# Crystals of space group Cm: density, density of states near the Fermi level and mean nearest-neighbour distance

We calculated the density, density of states near the Fermi level and mean nearest-neighbour distance of 10 crystals of space group Cm. The method was PBE. The calculations ran in CP2K 2026.2. The mean atomic mass was not calculated. It is taken from the formula.

```
crystal	density (g/cm³)	DOS within 0.2 eV of the Fermi level (states/eV per atom)	mean nearest-neighbour distance (Å)	mean atomic mass (u)
TaW2Mo2	15.1	0.4	2.75	148.11
TaW2SiGe5	11.1	0.3	2.70	104.43
Ta2MoSi5Ge	8.5	0.2	2.66	74.55
Al5CoPt	6.4	0.4	2.55	55.56
TaNb2P3	8.0	0.2	2.54	76.61
Al4Rh3	6.5	0.4	2.52	59.52
TaWMo2P4	9.5	0.5	2.47	85.07
TaNb2C3	9.6	0.8	2.26	67.13
Si3Ge5C2	4.5	0.1	2.09	47.14
SiGeC	4.3	0.1	1.86	37.58
```

The mean nearest-neighbour distance and the mean atomic mass tend to rise together. There may be exceptions. Compare Al5CoPt with TaWMo2P4. Al5CoPt has a mean nearest-neighbour distance of 2.55 Å, TaWMo2P4 one of 2.47 Å. Still, Al5CoPt has a lower mean atomic mass, with 55.56 u against 85.07 u. TaW2Mo2 has the largest mean nearest-neighbour distance, with 2.75 Å. SiGeC has the smallest, with 1.86 Å.